# Crystals that contain tungsten: density of states near the Fermi level and Fermi velocity

This table gives 15 crystals that contain tungsten with their density of states near the Fermi level and Fermi velocity, calculated in GPAW with PBEsol. The input structures are PBE relaxed structures.

```json
[
  {"crystal": "TiTaW", "structure": "P3m1", "DOS within 0.2 eV of the Fermi level (states/eV per atom)": 1.30, "mean Fermi velocity (×10⁵ m/s)": 2.943},
  {"crystal": "TiAlCoW", "structure": "Pmmm", "DOS within 0.2 eV of the Fermi level (states/eV per atom)": 1.07, "mean Fermi velocity (×10⁵ m/s)": 3.098},
  {"crystal": "VW", "structure": "Cmmm", "DOS within 0.2 eV of the Fermi level (states/eV per atom)": 0.91, "mean Fermi velocity (×10⁵ m/s)": 4.876},
  {"crystal": "NbW", "structure": "P2_1/m", "DOS within 0.2 eV of the Fermi level (states/eV per atom)": 0.68, "mean Fermi velocity (×10⁵ m/s)": 6.069},
  {"crystal": "AlWMo", "structure": "Imm2", "DOS within 0.2 eV of the Fermi level (states/eV per atom)": 0.65, "mean Fermi velocity (×10⁵ m/s)": 4.791},
  {"crystal": "AlW3", "structure": "P2/m", "DOS within 0.2 eV of the Fermi level (states/eV per atom)": 0.65, "mean Fermi velocity (×10⁵ m/s)": 3.940},
  {"crystal": "Ni2W", "structure": "I4/mmm", "DOS within 0.2 eV of the Fermi level (states/eV per atom)": 0.64, "mean Fermi velocity (×10⁵ m/s)": 1.752},
  {"crystal": "VWAs2", "structure": "P-3m1", "DOS within 0.2 eV of the Fermi level (states/eV per atom)": 0.58, "mean Fermi velocity (×10⁵ m/s)": 3.528},
  {"crystal": "WMo", "structure": "Cmmm", "DOS within 0.2 eV of the Fermi level (states/eV per atom)": 0.54, "mean Fermi velocity (×10⁵ m/s)": 7.513},
  {"crystal": "WMo", "structure": "Imma", "DOS within 0.2 eV of the Fermi level (states/eV per atom)": 0.54, "mean Fermi velocity (×10⁵ m/s)": 7.158},
  {"crystal": "WN", "structure": "WC type", "DOS within 0.2 eV of the Fermi level (states/eV per atom)": 0.50, "mean Fermi velocity (×10⁵ m/s)": 7.104},
  {"crystal": "W3Mo", "structure": "P2/m", "DOS within 0.2 eV of the Fermi level (states/eV per atom)": 0.49, "mean Fermi velocity (×10⁵ m/s)": 7.222},
  {"crystal": "WSnC2", "structure": "P3m1", "DOS within 0.2 eV of the Fermi level (states/eV per atom)": 0.26, "mean Fermi velocity (×10⁵ m/s)": 5.177},
  {"crystal": "TiWN2", "structure": "P3m1", "DOS within 0.2 eV of the Fermi level (states/eV per atom)": 0.23, "mean Fermi velocity (×10⁵ m/s)": 2.448},
  {"crystal": "HfWN2", "structure": "P-6m2", "DOS within 0.2 eV of the Fermi level (states/eV per atom)": 0.16, "mean Fermi velocity (×10⁵ m/s)": 2.629}
]
```

Density of states near the Fermi level and Fermi velocity are not clearly related here. Crystals that contain nitrogen (3 of them) average 0.30 states/eV per atom in density of states near the Fermi level. The others average 0.69 states/eV per atom.